The table below lists band gaps for 9 crystals that contain silicon, calculated with LMBJ in VASP. The structures had been relaxed with HSE06 beforehand. The average atomic mass column is taken from the chemical formula, not computed.

| crystal | band gap (eV) | mean atomic mass (u) |
|---|---|---|
| SiO2 (P6_3/mmc) | 9.2 | 20 |
| SiO2 (I-42d) | 9.5 | 20 |
| SiGeO4 (I-4) | 7.9 | 27 |
| SiS2 (I-42d) | 4.2 | 31 |
| SiGe (P6_3mc) | 1.1 | 50 |
| Zn4SiSn3P8 (C2) | 1.9 | 56 |
| ZnSiAs2 (I-42d) | 1.8 | 61 |
| ZnCdSi2As4 (I-4) | 1.7 | 67 |
| CdSiAs2 (I-42d) | 1.5 | 73 |

The band gap of SiO2 (I-42d) is the largest in the set (9.5 eV), and that of SiGe is the smallest (1.1 eV). As band gap goes up, mean atomic mass mostly goes down: entries with a larger band gap usually show a lower mean atomic mass.

The tendency breaks for ZnSiAs2 and SiGe. Although the band gap of ZnSiAs2 (1.8 eV) is larger than that of SiGe (1.1 eV), the mean atomic mass of ZnSiAs2 (61 u) is higher than that of SiGe (50 u). 3 of the crystals contain oxygen. Their mean band gap is 8.9 eV, compared with 2.0 eV for the rest.